**Films with (100) faces compared by work function and surface energy**

The table below lists 13 films with (100) faces with their work function and surface energy, all calculated with r2SCAN in GPAW.

| crystal | crystal structure | film | work function (eV) | surface energy (J/m²) |
|---|---|---|---|---|
| TiW3(100) | C2/m | 8.9 Å | 4.8 | 3.158 |
| HfSi(100) | Pnma | 13.6 Å | 2.7 | 2.614 |
| YRh2Si2(100) | I4/mmm | 8.0 Å | 4.2 | 2.037 |
| Nb3Al8(100) | C2/m | 4.6 Å | 4.0 | 1.939 |
| TaAsP(100) | C2/m | 8.0 Å | 5.0 | 1.464 |
| CoPtSiGe(100) | Pmn2_1 | 3.5 Å | 4.8 | 1.418 |
| PdP2(100) | C2/c | 11.8 Å | 5.2 | 1.127 |
| NbAs2(100) | C2/m | 4.1 Å | 5.1 | 1.081 |
| LaIrGe3(100) | I4mm | 6.6 Å | 4.1 | 1.077 |
| Cu3Ge(100) | Pmmn | 10.4 Å | 4.8 | 1.067 |
| AlAg8(100) | I4/mmm | 17.1 Å | 4.1 | 1.048 |
| SrPd2P2(100) | I4/mmm | 8.4 Å | 3.7 | 0.933 |
| SrScSi4(100) | I-4m2 | 4.2 Å | 3.6 | 0.770 |

The surface energy is highest for TiW3(100) (3.158 J/m²) and lowest for SrScSi4(100) (0.770 J/m²). The work function and the surface energy appear unrelated in this table, at least in any clear way.